For 8 crystals that contain gallium, the volume per atom and density were calculated with PBEsol in Quantum ESPRESSO 7.5. The results are given in the following table. The mean atomic mass is not a calculated result. It follows directly from the chemical formula.

| crystal | volume per atom (Å³) | mean atomic mass (u) | density (g/cm³) |
|---|---|---|---|
| GaSb (Pa-3) | 25.89 | 95.7 | 6.14 |
| ScGaCu2O4 (Imm2) | 11.76 | 38.2 | 5.40 |
| AlGa2InO6 (Cm) | 11.35 | 37.7 | 5.52 |
| ZnGa2S4 (I-4) | 20.33 | 47.6 | 3.89 |
| AlGa2AsN4 (P-4m2) | 12.11 | 37.2 | 5.10 |
| Ga2In4As5N (C2) | 23.70 | 82.3 | 5.76 |
| AlGa2SbN4 (P-42m) | 12.80 | 43.0 | 5.58 |
| Ga3BSb4 (P3m1) | 25.63 | 88.4 | 5.73 |

The density ranges from 3.89 g/cm³ for ZnGa2S4 to 6.14 g/cm³ for GaSb. The data indicate that mean atomic mass and density tend to increase together. A higher mean atomic mass is mostly accompanied by a higher density. The tendency is not followed by ZnGa2S4 and AlGa2InO6. Here ZnGa2S4 has the higher mean atomic mass, 47.6 u compared with 37.7 u, while its density of 3.89 g/cm³ is lower than the value of 5.52 g/cm³ for AlGa2InO6. Density is mean atomic mass over volume per atom, so ZnGa2S4 can be less dense than AlGa2InO6 while having heavier atoms. Its volume per atom of 20.33 Å³, against 11.35 Å³ for AlGa2InO6, explains the difference. A mean density of 5.82 g/cm³ is obtained for the 3 crystals that contain antimony, against 5.13 g/cm³ for all others.